Calculated maximum gap near the Fermi level and maximum atomic spin moment of point defects in crystals that contain scandium

To get a feel for how such data can be read, we start from a table of 7 point defects in crystals that contain scandium. Their maximum gap near the Fermi level and maximum atomic spin moment were calculated with PBE in VASP. The structures used here were not relaxed with the same method but had been relaxed beforehand with PBEsol.

| crystal | crystal structure | defect | max. gap near the Fermi level (eV) | max. spin moment of an atom (μB) |
|---|---|---|---|---|
| La2ScAlO6 | R-3 | Cd-doped, cell of 40 atoms | 3.782 | 0.126 |
| ScAl7N8 | Cm | 14.3% Hg | 2.032 | 0.189 |
| ScAlIn2O6 | R3 | Pb-doped, cell of 40 atoms | 1.446 | 0.221 |
| ScAlO3 | R3c | 25% Pb | 2.432 | 0.225 |
| Sc2Ti2O7 | C2/m | 16.7% Pb | 1.976 | 0.241 |
| ScGaIn2O6 | R3 | In vacancy (site 2 of 2), cell of 39 atoms | 2.477 | 0.377 |
| ScZnAlO4 | R3m | Cu-doped, −3% biaxial strain in the (0001) plane, cell of 28 atoms | 2.359 | 0.579 |

If we compare the maximum gap near the Fermi level with the maximum atomic spin moment, no clear pattern appears in these data. Of all the crystals listed, Cu-doped ScZnAlO4 has the largest maximum atomic spin moment (0.579 μB) and Cd-doped La2ScAlO6 the smallest (0.126 μB).